Overview of lattice parameter a, minimum optical phonon frequency and formation energy in crystals of space group Pmm2 that contain niobium

For this table we calculated the lattice parameter a, minimum optical phonon frequency and formation energy of 7 crystals of space group Pmm2 that contain niobium, using PET-OMAD-S as implemented in UPET. The mean atomic mass is not a calculated result. It follows directly from the formula.

```
crystal     a (Å)  mean atomic mass (u)  min. optical phonon at Γ (cm⁻¹)  formation energy (eV/atom)
Ta5Nb        2.69                   166                           -161.0                       0.232
Hf5Nb        3.03                   164                            -87.2                       0.067
YHf2Nb       3.15                   135                             21.6                       0.213
Nb2W2Si3Ge   3.04                    89                             84.5                      -0.243
ZrNb3Si4     3.45                    60                             69.0                      -0.468
Ti5Nb        2.77                    55                            -91.2                       0.015
Sc5Nb        3.09                    53                             79.0                       0.074
```

Of all entries, Ta5Nb has the lowest minimum optical phonon frequency and Nb2W2Si3Ge the highest, at -161.0 cm⁻¹ and 84.5 cm⁻¹ respectively. As a rule of thumb for this set, the larger the lattice parameter a, the higher the minimum optical phonon frequency, with some exceptions. An example that goes the other way: the lattice parameter a of YHf2Nb (3.15 Å) is larger than that of Nb2W2Si3Ge (3.04 Å), and still YHf2Nb has a lower minimum optical phonon frequency, 21.6 cm⁻¹ compared with 84.5 cm⁻¹. Hf5Nb and Nb2W2Si3Ge have nearly the same lattice parameter a (3.03 Å and 3.04 Å), but their minimum optical phonon frequencies clearly differ: -87.2 cm⁻¹ against 84.5 cm⁻¹.

Some entries in the phonon table may be negative. These are imaginary frequencies, and their presence means that the structure is not stable in this form.